Logged here are 19 crystals that contain calcium with their volume per atom and density, computed at the r2SCAN level using VASP 6.6.1. The mean atomic mass given in the table is simply taken from the formula of each crystal.

| crystal | structure | volume per atom (Å³) | density (g/cm³) | mean atomic mass (u) |
|---|---|---|---|---|
| CaPb2 | P6_3/mmc | 32.317 | 7.78 | 151.5 |
| CaMn2O4 | I4_1/a | 11.780 | 4.31 | 30.6 |
| Ca2MgSbN | P4/mmm | 20.764 | 3.84 | 48.0 |
| SrCa3In2Pd4 | P1 | 23.744 | 6.04 | 86.3 |
| CaC2 | C2/m | 16.239 | 2.18 | 21.4 |
| SrCaTiSnO6 | Pmmm | 12.493 | 5.19 | 39.0 |
| Ca3Cu8 | Im-3m | 16.770 | 5.66 | 57.1 |
| CaScSiH | P-6m2 | 19.267 | 2.46 | 28.5 |
| CaMgBiF | P4/nmm | 22.354 | 5.43 | 73.1 |
| Ca2SnPI3 | P4/mmm | 34.221 | 4.23 | 87.2 |
| CaS | rock salt | 23.157 | 2.59 | 36.1 |
| CaC2 | I4/mmm | 16.012 | 2.22 | 21.4 |
| Ca2Cu2AsP | P-6m2 | 19.153 | 4.52 | 52.2 |
| CaPdS2O | Cmcm | 17.532 | 4.29 | 45.3 |
| Ca2SeS | P4/mmm | 24.723 | 3.21 | 47.8 |
| Ca5Mg3C16 | Fmmm | 15.654 | 2.06 | 19.4 |
| CaMoO4 | I4_1/amd | 14.978 | 3.70 | 33.3 |
| CaIrS2O | Cmcm | 16.314 | 6.36 | 62.5 |
| Ca2ZnN2 | I4/mmm | 16.073 | 3.59 | 34.7 |

Taken across the table, the crystals with the higher mean atomic mass mostly show the larger volume per atom too. CaIrS2O goes against this: its mean atomic mass is higher than that of CaS (62.5 u against 36.1 u), yet its volume per atom is smaller (16.314 Å³ against 23.157 Å³). Splitting the table, the 5 crystals that contain oxygen average 14.619 Å³ in volume per atom, and the rest average 21.461 Å³.